The table lists work function and density of states near the Fermi level for 9 films that contain tantalum, calculated at the r2SCAN+rVV10 level with VASP. The geometries were relaxed with r2SCAN prior to these calculations.

```
crystal           crystal structure    film  work function (eV)  DOS within 0.2 eV of the Fermi level (states/eV per atom)
TaN(11-20)                  WC type   8.8 Å                 4.7                                                        0.5
TiTaRu2(110)                 P4/mmm   8.7 Å                 4.7                                                        0.6
TaC(110)                zinc blende  10.2 Å                 4.1                                                        0.4
TiTa2Si3Ge3(001)                 C2  13.3 Å                 4.3                                                        0.6
Ta2NbCN2(010)                  Amm2  18.3 Å                 4.6                                                        0.3
Ta2W2Mo(010)                     Cm   9.0 Å                 4.8                                                        0.7
TaW(010)                       Cmme  11.5 Å                 5.0                                                        0.8
HfTaNbC3(010)                  Imm2   9.0 Å                 3.5                                                        0.2
TiTaSi4(110)                   F222   8.3 Å                 4.3                                                        0.5
```

In general, the work function is larger where the density of states near the Fermi level is higher. TiTa2Si3Ge3(001) and TaN(11-20) go against this tendency: TiTa2Si3Ge3(001) has the higher density of states near the Fermi level (0.6 states/eV per atom against 0.5 states/eV per atom), yet its work function is smaller (4.3 eV against 4.7 eV). Averaged over the 3 crystals that contain carbon, the work function is 4.1 eV, compared with 4.6 eV for the rest. The work function ranges from 3.5 eV for HfTaNbC3(010) to 5.0 eV for TaW(010).